This entry collects work function, surface energy and mean nearest-neighbour distance of 11 films with (110) faces, each obtained with PBE in VASP 6.6.1.

\begin{tabular}{lrrrrr}
\hline
crystal & crystal structure & film & work function (eV) & surface energy (J/m²) & mean nearest-neighbour distance (Å) \\
\hline
Ta(110) & bcc & 4.7 Å & 4.6 & 2.4 & 2.709 \\
ZrHfN2(110) & P4/mmm & 6.8 Å & 2.3 & 1.4 & 2.219 \\
TiAlCoNi(110) & P4mm & 6.3 Å & 4.4 & 1.6 & 2.457 \\
TaNi2(110) & I4/mmm & 4.5 Å & 4.5 & 2.0 & 2.448 \\
CaB6(110) & Pm-3m & 14.7 Å & 5.1 & 2.9 & 1.860 \\
RhRe(110) & P4/mmm & 5.7 Å & 4.9 & 3.2 & 2.645 \\
YMg(110) & CsCl type & 16.1 Å & 3.6 & 1.0 & 3.258 \\
MgPtSb(110) & half-Heusler & 6.7 Å & 4.3 & 0.9 & 2.677 \\
TiSi(110) & rock salt & 7.2 Å & 4.5 & 1.9 & 2.515 \\
Mo(110) & bcc & 4.5 Å & 4.4 & 2.7 & 2.559 \\
LaMgAlAu(110) & F-43m & 10.2 Å & 3.4 & 0.8 & 2.938 \\
\hline
\end{tabular}

Among these crystals, the largest work function belongs to CaB6(110) and the smallest work function to ZrHfN2(110). Where the surface energy is higher, the work function is mostly larger too. The tendency does not hold for ZrHfN2(110) and MgPtSb(110). With a higher surface energy (1.4 J/m² against 0.9 J/m²), ZrHfN2(110) still has a smaller work function (2.3 eV against 4.3 eV). Another counterexample comes from Mo(110), whose surface energy (2.7 J/m²) is higher than that of TaNi2(110) (2.0 J/m²). Its work function, however, is smaller, at 4.4 eV versus 4.5 eV for TaNi2(110).